For 6 films with (11-20) faces, the band gap and ionisation energy were calculated at the LDA level using GPAW. The results are collected in the following table. Before the calculations, each structure was relaxed using PBEsol.

| crystal | crystal structure | film | band gap (eV) | ionisation energy (eV) |
|---|---|---|---|---|
| CdZnS2(11-20) | R3m | 7.9 Å | 1.9 | 6.3 |
| AlGaSbP(11-20) | R3m | 4.2 Å | 1.7 | 5.4 |
| Al2SbAs(11-20) | P3m1 | 8.4 Å | 1.3 | 5.4 |
| Si3Ge(11-20) | R3m | 7.8 Å, H-capped | 1.1 | 4.8 |
| AlGaAsN(11-20) | R3m | 7.0 Å | 0.8 | 5.1 |
| Si6SnC(11-20) | R3m | 3.7 Å | 0.2 | 4.8 |

Crystals with a higher ionisation energy tend to have a larger band gap as well. Compare AlGaAsN(11-20) and Si3Ge(11-20): the ionisation energy is 5.1 eV for AlGaAsN(11-20) and 4.8 eV for Si3Ge(11-20), so AlGaAsN(11-20) has the higher ionisation energy. Its band gap, however, is smaller: 0.8 eV against 1.1 eV.